Crystals of four elements: computed refractive index, band gap and elastic constant C12

This entry collects refractive index, band gap and elastic constant C12 of 8 crystals of four elements, each obtained with PBE in VASP.

| crystal | structure | long-wavelength refractive index | band gap (eV) | C12 (GPa) |
|---|---|---|---|---|
| HfTiPb2O6 | Fm-3m | 2.7 | 2.41 | 106 |
| TaAlPb2O6 | P4/mmm | 2.6 | 1.56 | 106 |
| KNbSO2 | P4mm | 2.2 | 1.66 | 72 |
| Ca2ZrTiO6 | P4mm | 2.1 | 3.03 | 59 |
| MgZnIn4O8 | F-43m | 2.1 | 1.47 | 103 |
| Cs2GaAgCl6 | P-3m1 | 1.7 | 2.36 | 7 |
| RbAlGeO4 | P6_3 | 1.6 | 3.74 | 30 |
| RbKGeF6 | P3m1 | 1.4 | 5.77 | 16 |

The refractive index tends to follow the elastic constant C12: a higher elastic constant C12 usually comes with a higher refractive index. Compare MgZnIn4O8 with KNbSO2: the elastic constant C12 is 103 GPa against 72 GPa, while the refractive index is 2.1 against 2.2, so the refractive index of MgZnIn4O8 is lower despite its higher elastic constant C12.